We calculated the change in volume per atom and distance to the site's neighbours of 8 point defects in crystals that contain tellurium with SevenNet-0, using SevenNet 0.13.0, and collect the results here.

```
crystal     crystal structure                                              defect  change in volume (%)  mean distance to neighbours (Å)
AlCuTe2                  P3m1                                              25% Cl                  -2.9                             2.83
MgTe                 wurtzite  12.5% P, −0.75% biaxial strain in the (0001) plane                  -2.5                             2.51
Li2Te            antifluorite                                            6.25% As                  -2.1                             2.57
MgZnTe2                  P3m1                                            5.56% As                  -0.8                             2.53
EuPb3Te4                Pm-3m                                            12.5% Sb                  -0.6                             3.26
Zn2TeSe                 P-4m2                          Bi-doped, cell of 32 atoms                   0.4                             2.69
Mg4CdTe4Se               R-3m                          Bi-doped, cell of 30 atoms                   0.5                             3.04
Cd3TeO6                P2_1/c                                            16.7% In                   0.5                             2.37
```

We see no clear trend linking the change in volume per atom to the distance to the site's neighbours in this set.